Work function and density of states near the Fermi level in films with (11-20) faces

The table lists the work function and density of states near the Fermi level of 16 films with (11-20) faces. All values were calculated with PBE in Quantum ESPRESSO. Structures: relaxed first with PBEsol, a separate method.

\begin{tabular}{lrrrr}
\hline
crystal & crystal structure & film & work function (eV) & DOS within 0.2 eV of the Fermi level (states/eV per atom) \\
\hline
MnCdSeS(11-20) & R3m & 7.6 Å & 4.4 & 0.150 \\
CaSi2(11-20) & – & 8 Å, Ca at the surface & 3.8 & 0.337 \\
AgAu(11-20) & – & 9 Å, Ag at the surface & 4.6 & 0.340 \\
HfTiCN(11-20) & R3m & 9.4 Å & 3.3 & 0.395 \\
NbMoN2(11-20) & P-6m2 & 8.7 Å & 4.2 & 0.412 \\
ZrHfCN(11-20) & P3m1 & 9.6 Å & 3.5 & 0.440 \\
WN(11-20) & WC type & 10.0 Å & 4.4 & 0.465 \\
ZrHfN2(11-20) & P-6m2 & 9.4 Å & 3.8 & 0.508 \\
CrB2(11-20) & P6/mmm & 7.4 Å & 5.5 & 0.585 \\
NiTe(11-20) & – & 8 Å, Te at the surface & 4.6 & 0.641 \\
NiTeSe(11-20) & P3m1 & 5.6 Å & 4.9 & 0.733 \\
AuPt(11-20) & WC type & 6.9 Å & 5.1 & 0.735 \\
FeCoNi(11-20) & P3m1 & 6.1 Å & 4.3 & 1.188 \\
LuMg(11-20) & – & 10 Å, Lu at the surface & 3.2 & 1.368 \\
RhRu(11-20) & R-3m & 8.0 Å & 4.4 & 1.446 \\
Lu2YMg3(11-20) & – & 10 Å, Y at the surface & 3.1 & 1.454 \\
\hline
\end{tabular}

Lu2YMg3(11-20) has the highest density of states near the Fermi level in the table, 1.454 states/eV per atom. MnCdSeS(11-20) has the lowest density of states near the Fermi level, 0.150 states/eV per atom. No consistent relation between the work function and the density of states near the Fermi level appears in this set. Of the crystals listed, 5 contain nitrogen. Mean density of states near the Fermi level: 0.444 states/eV per atom. Mean for the remainder: 0.816 states/eV per atom.